8 crystals of three elements, Young's modulus and longitudinal speed of sound. All values calculated with MACE-MPA-0 in MACE.

| crystal | structure | Young's modulus (GPa) | longitudinal speed of sound (km/s) |
|---|---|---|---|
| Pb6SeS5 | P-3m1 | 63 | 3.3 |
| Mg3Te2Se | Imm2 | 38 | 4.1 |
| TiNb2Re | P2/m | 172 | 5.3 |
| Ti2RuC | P6_3/mmc | 133 | 6.0 |
| Fe3Ni8Rh | C2/m | 257 | 6.2 |
| IrRuO4 | I4_1md | 222 | 6.3 |
| ZrCr4N5 | R-3m | 215 | 6.8 |
| TiTa2Al9 | Fmmm | 259 | 7.1 |

In most cases, the higher the Young's modulus, the higher the longitudinal speed of sound. One exception: Fe3Ni8Rh, with Young's modulus 257 GPa, has a longitudinal speed of sound of 6.2 km/s, while ZrCr4N5, with Young's modulus 215 GPa, has 6.8 km/s. So Fe3Ni8Rh has the higher Young's modulus but its longitudinal speed of sound is lower.